The table below lists the change in volume per atom and distance to the site's neighbours of 12 point defects in crystals that contain copper. I calculated all values with PET-MAD-S 1.6 in UPET.

```
crystal    crystal structure                                                             defect  change in volume (%)  mean distance to neighbours (Å)
TiNbAl5Cu             P4/mmm                                         Hf-doped, cell of 32 atoms                 1.127                           2.8686
CuAgS                   Cmcm                                         Au-doped, cell of 24 atoms                 1.054                           2.3567
Cu4Ag3Pt                Pmm2                                                           6.25% Pd                 0.925                           2.7179
Al4Cu15               P4/mmm                                                           3.33% Li                 0.275                           2.6015
Cu4BrCl3                P3m1                                          S-doped, cell of 32 atoms                 0.099                           2.1685
Mg6CuSb                 Amm2                                                           4.17% In                -0.046                           3.1301
Cu2S                P4_32_12                                                            12.5% P                -0.046                           2.2616
Cu3Pt             Cu3Au type                                         Pd-doped, cell of 32 atoms                -0.138                           2.6050
Co2CuS4               spinel                                                            12.5% P                -0.364                           2.2496
Cu4ICl3                  R3m  Te-doped, −1% biaxial strain in the (111) plane, cell of 32 atoms                -0.816                           2.4979
MgAl2Cu                 Cmcm                                                             25% Ni                -1.060                           2.5338
CaCuSb              P6_3/mmc                                         Se-doped, cell of 24 atoms                -1.502                           2.5039
```

In this table, change in volume per atom and distance to the site's neighbours are not related in any clear way.